**Table of mean nearest-neighbour distance and lattice parameter c: crystals of space group P-62m**

For 6 crystals of space group P-62m I calculated the mean nearest-neighbour distance and lattice parameter c with r2SCAN+D3(BJ), using GPAW. The results are in the table. The mean atomic mass in the table is not a calculated result. It follows from the formula.

```
crystal  mean nearest-neighbour distance (Å)  mean atomic mass (u)  c (Å)
BaI2                                   3.563                   130  5.176
BaBr2                                  3.313                    99  4.853
BaCl2                                  3.145                    69  4.624
InB5N6                                 1.512                    21  6.389
ScB5N6                                 1.502                    15  6.138
AlB5N6                                 1.482                    14  6.415
```

I get the largest lattice parameter c for AlB5N6, at 6.415 Å, and the smallest lattice parameter c for BaCl2, at 4.624 Å. As a rule in this table, a higher mean atomic mass goes together with a smaller lattice parameter c. An exception is BaI2: its mean atomic mass is higher than that of BaCl2 (130 u against 69 u), yet its lattice parameter c is larger (5.176 Å against 4.624 Å). Mean lattice parameter c: 6.314 Å for the 3 crystals that contain boron, 4.884 Å for the others. Replacing one element by the next in its group gives BaCl2 4.624 Å, BaBr2 4.853 Å, BaI2 5.176 Å, so the lattice parameter c rises at each step.